Computed band gap, density and mean nearest-neighbour distance for a set of crystals that contain carbon

Listed below are 15 crystals that contain carbon together with their band gap, density and mean nearest-neighbour distance, as calculated with PBE+D4 in CP2K 2026.2. Only the mean atomic mass is not a calculated quantity here. It is determined by the chemical formula.

```
crystal,structure,band gap (eV),density (g/cm³),mean atomic mass (u),mean nearest-neighbour distance (Å)
Sr2Hg2TeC,P-6,0.000,7.43,119.34,2.879
Li4Te6CO,P-62m,0.000,5.04,68.45,2.387
Li4Se6CO,P31m,0.000,4.09,44.13,2.187
SiC,WC type,0.000,3.77,20.05,2.071
Li4CS6O,P31m,0.000,2.26,20.68,2.042
LiHgB2C2,P-3m1,0.000,6.74,42.20,1.909
SiC,P6_3mc,2.407,3.24,20.05,1.881
NaLiC2,Imm2,3.689,1.47,13.49,1.819
SiC,Cm,0.000,3.07,20.05,1.786
SiC,R-3m,0.651,3.07,20.05,1.755
Na2CO3,C2/m,4.015,2.51,17.66,1.674
NaLiCO3,C2/m,4.401,2.27,14.99,1.590
Li2CO3,C2/m,4.496,2.26,12.31,1.550
Li2CO3,C2/c,5.004,2.04,12.31,1.505
MgCO3,R-3c,4.955,2.90,16.86,1.467
```

Compare NaLiC2 and SiC (Cm): the mean nearest-neighbour distance is 1.819 Å and 1.786 Å, nearly identical, whereas the band gap is 3.689 eV and 0.000 eV. On the whole, the band gap is smaller in crystals whose mean nearest-neighbour distance is larger, although not in every case.

One exception is SiC (P6_3mc): its mean nearest-neighbour distance of 1.881 Å is larger than that of SiC (Cm) (1.786 Å), but its band gap, 2.407 eV, is larger than the 0.000 eV of SiC (Cm). Averaged over the 3 crystals that contain sodium, the band gap is 4.035 eV, compared with 1.459 eV for the remaining ones.